For 12 sheets that contain tungsten, the energy above the bulk and band gap listed here were calculated with LDA, using SIESTA.

| crystal | form | energy above the bulk (J/m²) | band gap (eV) |
|---|---|---|---|
| WMoSe4 | 4 layers | 0.30 | 0.95 |
| NbWN2Cl2 | single layer | 0.41 | 0.00 |
| WS2 | 5 layers | 0.30 | 0.80 |
| WMoS4 | 3 layers | 0.29 | 0.93 |
| NbWI2N2 | 2 layers | 0.48 | 0.00 |
| WMoSe2S2 | 3 layers | 0.32 | 0.92 |
| W2MoSe3S3 | 2 layers | 0.33 | 1.15 |
| WTe2 | 4 layers | 0.36 | 0.77 |
| W2TeSe3 | 2 layers | 0.35 | 1.05 |
| Cu2WS4 | 2 layers | 0.33 | 1.50 |
| NbWS4 | single layer | 0.43 | 0.00 |
| WMo3O12 | 2 layers | 0.47 | 0.00 |

Crystals with a higher energy above the bulk mostly have a smaller band gap. One exception is W2TeSe3: its energy above the bulk is higher than that of WS2 (0.35 J/m² against 0.30 J/m²), yet its band gap, 1.05 eV, is larger than that of WS2, 0.80 eV. Splitting the table, the 3 crystals that contain niobium average 0.44 J/m² in energy above the bulk, and the rest 0.34 J/m².